## Crystals of space group Pmmm: Fermi velocity, mean nearest-neighbour distance, maximum zone-centre phonon frequency without LO shift and minimum optical phonon frequency

This entry records Fermi velocity, mean nearest-neighbour distance, maximum zone-centre phonon frequency without LO shift and minimum optical phonon frequency for 7 crystals of space group Pmmm. None of the values are measured: each comes from a PBE calculation in CP2K.

```json
[
  {"crystal": "TaNbMo2", "mean Fermi velocity (×10⁵ m/s)": 6.7, "mean nearest-neighbour distance (Å)": 2.78, "max. phonon at Γ, no LO shift (cm⁻¹)": 247.40, "min. optical phonon at Γ (cm⁻¹)": 151.3},
  {"crystal": "TiAlCoMo", "mean Fermi velocity (×10⁵ m/s)": 3.0, "mean nearest-neighbour distance (Å)": 2.60, "max. phonon at Γ, no LO shift (cm⁻¹)": 387.85, "min. optical phonon at Γ (cm⁻¹)": 117.4},
  {"crystal": "AlCoCu", "mean Fermi velocity (×10⁵ m/s)": 4.5, "mean nearest-neighbour distance (Å)": 2.40, "max. phonon at Γ, no LO shift (cm⁻¹)": 410.89, "min. optical phonon at Γ (cm⁻¹)": 108.2},
  {"crystal": "AlCuIr", "mean Fermi velocity (×10⁵ m/s)": 7.9, "mean nearest-neighbour distance (Å)": 2.52, "max. phonon at Γ, no LO shift (cm⁻¹)": 395.66, "min. optical phonon at Γ (cm⁻¹)": 85.7},
  {"crystal": "CuPt3", "mean Fermi velocity (×10⁵ m/s)": 2.6, "mean nearest-neighbour distance (Å)": 2.72, "max. phonon at Γ, no LO shift (cm⁻¹)": 218.61, "min. optical phonon at Γ (cm⁻¹)": 64.9},
  {"crystal": "ZrTiSiGe", "mean Fermi velocity (×10⁵ m/s)": 3.6, "mean nearest-neighbour distance (Å)": 2.70, "max. phonon at Γ, no LO shift (cm⁻¹)": 353.68, "min. optical phonon at Γ (cm⁻¹)": 33.1},
  {"crystal": "TiAlCoPt", "mean Fermi velocity (×10⁵ m/s)": 2.6, "mean nearest-neighbour distance (Å)": 2.62, "max. phonon at Γ, no LO shift (cm⁻¹)": 357.32, "min. optical phonon at Γ (cm⁻¹)": 13.0}
]
```

For mean nearest-neighbour distance, the extremes are TaNbMo2 at 2.78 Å and AlCoCu at 2.40 Å, the former being the largest and the latter the smallest in the set. By and large, the mean nearest-neighbour distance falls as the maximum zone-centre phonon frequency without LO shift rises. Crystals whose maximum zone-centre phonon frequency without LO shift is higher tend to have a mean nearest-neighbour distance that is smaller. TaNbMo2 goes against this: its maximum zone-centre phonon frequency without LO shift is higher than that of CuPt3 (247.40 cm⁻¹ against 218.61 cm⁻¹), yet its mean nearest-neighbour distance is larger (2.78 Å against 2.72 Å).